We calculated the work function and energy above the bulk of 9 sheets that contain selenium with rev-vdW-DF2, using VASP, and list them in the table.

```
crystal             form  work function (eV)  energy above the bulk (J/m²)
PtSe2           4 layers               5.018                          0.46
CoMoSe2S2       2 layers               5.054                          0.46
Zr2TiWSe8       2 layers               5.288                          0.42
TaMoSe2S2       2 layers               5.651                          0.40
HfNbTe2Se2      2 layers               4.940                          0.38
Ta2PdSe6        2 layers               5.286                          0.37
CoBi2Se4    single layer               4.766                          0.33
Hf3Te2Se3S      2 layers               5.068                          0.33
ZrSnSe4     single layer               6.053                          0.31
```

For CoMoSe2S2 and Hf3Te2Se3S, the work functions nearly agree at 5.054 eV and 5.068 eV, while the energies above the bulk, 0.46 J/m² and 0.33 J/m², are clearly apart. The energy above the bulk does not follow the work function in any clear way here.